Let's look at 14 crystals that contain nitrogen. We use SIESTA 5.4.2 with LDA to calculate their formation energy and mean nearest-neighbour distance, and the table sums them up.

| crystal | structure | formation energy (eV/atom) | mean nearest-neighbour distance (Å) |
|---|---|---|---|
| BiSbAsN | R3m | 0.2688 | 2.55 |
| Sc3InN | Pm-3m | -1.4863 | 2.37 |
| ZrHf3CN3 | R3m | -2.0954 | 2.24 |
| ZrNbCN | R3m | -1.4702 | 2.23 |
| TaNbN | P4/nmm | -1.1208 | 2.19 |
| TaN | NiAs type | -1.5981 | 2.18 |
| HfMo2N3 | P-3m1 | -1.3494 | 2.18 |
| Ta2VN3 | R32 | -1.8385 | 2.14 |
| GaIn5AsN5 | Cm | -0.2877 | 2.11 |
| TaV7N8 | Fmm2 | -1.8145 | 2.04 |
| GaInN2 | P-4m2 | -0.6136 | 2.01 |
| Mg2GeSnN4 | Pc | -0.8739 | 1.94 |
| Mg2SiGeN4 | Pc | -1.3304 | 1.84 |
| Mg2CdC3N6 | C2/m | -0.6153 | 1.49 |

Of all these crystals, ZrHf3CN3 shows the lowest formation energy at -2.0954 eV/atom, while BiSbAsN reaches 0.2688 eV/atom, the highest formation energy here. Formation energy goes up and down with no clear relation to mean nearest-neighbour distance in these crystals.

Keep in mind that calculations like these cannot show whether every one of these crystals can be made. Some exist only on paper.